The table below lists the minimum direct gap and volume per atom of 6 crystals that contain lead, calculated with AM05 in Quantum ESPRESSO.

```
crystal,structure,minimum direct gap (eV),volume per atom (Å³)
PbSe,rock salt,0.26,28.7
PbS,rock salt,0.30,26.0
PbTe,rock salt,0.69,33.7
Ba2ZrPbO6,P4/mmm,1.75,15.2
Sr2ZrPbO6,P4/mmm,2.13,14.6
PbZrO3,P4mm,2.66,14.5
```

Crystals with a larger volume per atom tend to have a smaller minimum direct gap. Not all crystals follow this pattern. The volume per atom is larger for PbTe (33.7 Å³) than for PbSe (28.7 Å³), whereas the minimum direct gap of PbTe (0.69 eV) is larger than that of PbSe (0.26 eV).